## Films with (010) faces compared by surface energy and mean nearest-neighbour distance

The table below lists the surface energy and mean nearest-neighbour distance of 12 films with (010) faces, as calculated with PET-OMat-S in UPET.

```
crystal	crystal structure	film	surface energy (J/m²)	mean nearest-neighbour distance (Å)
Sc2GeTe3Se(010)	Imm2	5.9 Å	0.15	2.719
Ta2W2Mo(010)	Cm	6.7 Å	2.85	2.708
Ta2GeTe(010)	Imm2	3.6 Å	1.34	2.634
ZrNi(010)	Cmcm	10.0 Å	1.29	2.614
WMoSi2Ge2(010)	Cm	8.2 Å	2.12	2.600
HfTiSi2(010)	P2_1/m	7.4 Å	1.84	2.517
Al5Cu4Ag(010)	Cm	6.1 Å	1.12	2.515
TiSi(010)	Pnma	7.2 Å	1.87	2.469
FeCo(010)	Cmmm	6.1 Å	2.32	2.422
ZnBeTeS(010)	Cm	9.7 Å	0.21	2.246
TaNbN2(010)	Pmm2	4.4 Å	2.63	2.108
AlGa2N3(010)	Immm	4.2 Å	0.91	2.059
```

No consistent relation between the mean nearest-neighbour distance and the surface energy can be seen in these data.